**Crystals of space group I-4m2: calculated density and volume per atom**

Calculated values of the density and volume per atom are reported for 8 crystals of space group I-4m2. The unnamed code was used throughout, with PBEsol as the method. The mean atomic mass in the table is not a result of the calculations but follows directly from the chemical formula.

| crystal | density (g/cm³) | volume per atom (Å³) | mean atomic mass (u) |
|---|---|---|---|
| AlCoNiCu | 7.710 | 11.2 | 52.0 |
| Li2YInO4 | 5.056 | 11.6 | 35.2 |
| NbSbO4 | 5.203 | 14.8 | 46.4 |
| ZrVN2Cl | 4.537 | 15.1 | 41.1 |
| NbAlAgRu | 8.816 | 15.5 | 82.2 |
| Si3Ge5Sn2 | 4.752 | 23.9 | 68.5 |
| LiIn2BiSe2 | 5.683 | 29.4 | 100.6 |
| Hg3Te2Se | 7.957 | 32.6 | 156.0 |

Among the crystals considered, NbAlAgRu has the highest density, at 8.816 g/cm³, while the lowest density, 4.537 g/cm³, is obtained for ZrVN2Cl. A higher mean atomic mass is generally accompanied by a higher density, although the trend is not strict.

An exception is found for Si3Ge5Sn2 and NbSbO4. The mean atomic mass of Si3Ge5Sn2 is higher (68.5 u against 46.4 u), yet its density is lower (4.752 g/cm³ against 5.203 g/cm³). The lower density of Si3Ge5Sn2 compared with NbSbO4 arises entirely from the larger volume per atom of Si3Ge5Sn2, 23.9 Å³ against 14.8 Å³. The heavier atoms of Si3Ge5Sn2 are outweighed by this difference in volume, as the density equals the mean atomic mass over the volume per atom.